### Crystals that contain nitrogen and their calculated minimum optical phonon frequency and refractive index

Gathered in the table are 7 crystals that contain nitrogen, together with their minimum optical phonon frequency and refractive index as calculated with Quantum ESPRESSO using PBEsol.

| crystal | structure | min. optical phonon at Γ (cm⁻¹) | long-wavelength refractive index |
|---|---|---|---|
| InBN2 | I-42d | 180 | 2.7 |
| Sc2AlInN4 | P-4m2 | 103 | 2.5 |
| GaAl3N4 | Pm-3m | 225 | 2.4 |
| Li9P2N | R-3m | -88 | 2.4 |
| SiGe5N8 | I-4 | 153 | 2.4 |
| AlB5N6 | P3m1 | 154 | 2.2 |
| KN3 | R-3m | 128 | 1.5 |

Across the table, the minimum optical phonon frequency and the refractive index appear largely unrelated. Of the crystals in the table, GaAl3N4 has the highest minimum optical phonon frequency, at 225 cm⁻¹, while Li9P2N has the lowest, at -88 cm⁻¹. Where the table reports a negative phonon frequency, this should be read as an imaginary frequency, which in turn shows that the crystal is not stable in the form considered.